### Computed elastic constant C33, mean nearest-neighbour distance and elastic constant C11 of crystals that contain germanium

Here we have 9 crystals that contain germanium. Their elastic constant C33, mean nearest-neighbour distance and elastic constant C11 were computed with PET-MAD-S 1.6+D3(BJ), using UPET.

| crystal | structure | C33 (GPa) | mean nearest-neighbour distance (Å) | C11 (GPa) |
|---|---|---|---|---|
| InGeTe3 | R-3 | 27.23 | 2.6277 | 72 |
| HfGeSeS3 | P3m1 | 33.08 | 2.5006 | 126 |
| ZnGeS3 | R3c | 128.72 | 2.3258 | 132 |
| Ge4SeS7 | P3m1 | 51.05 | 2.4193 | 144 |
| GePbC2 | P3m1 | 285.36 | 2.0465 | 238 |
| Ru4SiGe3 | R3 | 293.23 | 2.4102 | 272 |
| Ti2Pt2SiGe | P-4m2 | 240.00 | 2.5391 | 276 |
| Zn3Si2GeN6 | P31m | 395.38 | 1.7907 | 326 |
| Si3Ge3N8 | R3 | 510.13 | 1.7562 | 463 |

There is a clear tendency in the table for a higher elastic constant C11 to come with a higher elastic constant C33. The tendency does not hold for Ge4SeS7 and ZnGeS3. The elastic constant C11 is 144 GPa for Ge4SeS7 and 132 GPa for ZnGeS3, while the elastic constant C33 is 51.05 GPa and 128.72 GPa respectively, so the elastic constant C33 of Ge4SeS7 is lower. Averaged over the 4 crystals that contain silicon, the elastic constant C33 is 359.69 GPa, compared with 105.09 GPa for the rest. Looking at the elastic constant C33, Si3Ge3N8 sits at the top with 510.13 GPa, while InGeTe3 is at the bottom with 27.23 GPa. Calculations of this kind don't tell us whether all of these crystals can be made. Some of them exist only on paper.